## Computed surface energy and mean nearest-neighbour distance across films with (010) faces

For 19 films with (010) faces, surface energy and mean nearest-neighbour distance were calculated with UPET 0.3.1 at the PET-MAD-S 1.6 level, and the results are collected below.

| crystal | crystal structure | film | surface energy (J/m²) | mean nearest-neighbour distance (Å) |
|---|---|---|---|---|
| La3SiI5(010) | P-1 | 8.7 Å | 0.09 | 3.01 |
| Ge2BiSbTe5(010) | Cm | 6.1 Å | 0.09 | 2.78 |
| AlIn2Sb3(010) | Imm2 | 20.3 Å | 0.46 | 2.72 |
| SrAgBiSe3(010) | P2_1/m | 6.3 Å | 0.63 | 2.72 |
| Al2CdSnSb4(010) | Cm | 6.7 Å | 0.55 | 2.68 |
| ZrAs2(010) | Pnma | 5.5 Å | 1.31 | 2.63 |
| WSiGe(010) | Cmmm | 16.2 Å | 1.60 | 2.59 |
| TaNbAs2(010) | Imm2 | 5.2 Å | 2.49 | 2.56 |
| Nb2Se3(010) | P2_1/m | 3.4 Å | 0.64 | 2.50 |
| LiAg3Br4(010) | C2/m | 4.1 Å | 0.25 | 2.48 |
| Pd2SiGe(010) | Pmc2_1 | 12.3 Å | 1.53 | 2.45 |
| AlGaInP3(010) | Imm2 | 4.0 Å | 0.69 | 2.33 |
| Ta2Nb3N5(010) | Amm2 | 22.2 Å | 3.46 | 2.19 |
| ScInN2(010) | C2/m | 4.9 Å | 2.56 | 2.18 |
| W6C5(010) | C2/m | 13.7 Å | 2.90 | 2.13 |
| Si3Ge5C2(010) | Cm | 7.3 Å | 1.12 | 2.09 |
| Sc2AlInN4(010) | C2/m | 4.8 Å | 2.69 | 2.02 |
| InAlN2(010) | Pna2_1 | 10.0 Å | 1.89 | 1.91 |
| SiGeO4(010) | Cmmm | 15.3 Å | 1.26 | 1.80 |

Averaged over the 4 crystals that contain nitrogen, the surface energy is 2.65 J/m², compared with 1.04 J/m² for all others. In general, the mean nearest-neighbour distance is smaller where the surface energy is higher, with some exceptions. Against this trend, TaNbAs2(010) has a higher surface energy than Si3Ge5C2(010) (2.49 J/m² and 1.12 J/m²), but its mean nearest-neighbour distance of 2.56 Å is larger than the 2.09 Å of Si3Ge5C2(010).